This section collects the isotopically pure lattice thermal conductivity at 300 K, band gap and mean nearest-neighbour distance of 11 crystals of space group Pmc2_1. Every value was obtained from PBEsol calculations carried out in the unnamed code.

| crystal | lattice thermal conductivity at 300 K, single isotopes (W/(m K)) | band gap (eV) | mean nearest-neighbour distance (Å) |
|---|---|---|---|
| TiGeO4 | 7.06 | 2.75 | 1.81 |
| HfTiO4 | 3.05 | 2.78 | 1.89 |
| ZrTiO4 | 3.13 | 2.80 | 1.89 |
| MgZnO2 | 31.34 | 2.03 | 1.97 |
| Zn2SO | 19.13 | 0.95 | 2.06 |
| ZnBeSe2 | 20.12 | 2.33 | 2.28 |
| MgZnS2 | 13.32 | 2.62 | 2.35 |
| MgZnSe2 | 10.18 | 1.81 | 2.47 |
| ZnCdTe2 | 5.52 | 0.87 | 2.67 |
| MgCdTe2 | 3.94 | 1.48 | 2.79 |
| HgCdTe2 | 1.55 | 0.00 | 2.81 |

At 2.80 eV, the band gap of ZrTiO4 is largest among these crystals, and at 0.00 eV, that of HgCdTe2 is smallest. The band gap and the mean nearest-neighbour distance broadly move in opposite directions. Where the band gap is larger, the mean nearest-neighbour distance is usually smaller. The trend does not hold for every pair. For MgZnS2 the band gap is 2.62 eV, larger than the 2.03 eV of MgZnO2, but the mean nearest-neighbour distance of MgZnS2 is 2.35 Å, which is larger than the 1.97 Å found for MgZnO2. As a rule, PBEsol underestimates band gaps relative to measurement.